## Crystals of space group R-3c: calculated band gaps

Using LDA calculations run in CP2K 2026.2, the band gaps were determined for 17 crystals of space group R-3c. The results are shown below. All structures entering these calculations had previously been relaxed with r2SCAN. The mean atomic mass given in the table is not a calculated result but follows directly from the chemical formula.

```
crystal	mean atomic mass (u)	band gap (eV)
InBO3	35	2.73
MnCO3	23	1.86
FeF3	28	0.28
LaCrSe3	86	0.00
Zr3O	72	0.00
LaGaO3	51	3.48
CaCO3	20	4.97
Al2O3	20	6.13
GaBO3	26	4.07
Zr3N	72	0.00
LaCrS3	57	0.44
TlBO3	53	0.66
LaCrO3	48	1.29
AlF3	21	7.74
Zr3C	71	0.00
LaCoO3	49	0.00
In2Se3	93	0.00
```

Sorting the crystals by mean atomic mass reveals a general tendency for the band gap to be smaller where the mean atomic mass is higher. A counterexample is provided by LaGaO3, whose mean atomic mass of 51 u is higher than the 28 u of FeF3, while its band gap of 3.48 eV is larger than that of FeF3, which is 0.28 eV. A further exception is found in LaCrS3 and LaCoO3. With 57 u, LaCrS3 has a higher mean atomic mass than LaCoO3, which has 49 u, but the band gap of LaCrS3, 0.44 eV, is larger than the 0.00 eV of LaCoO3.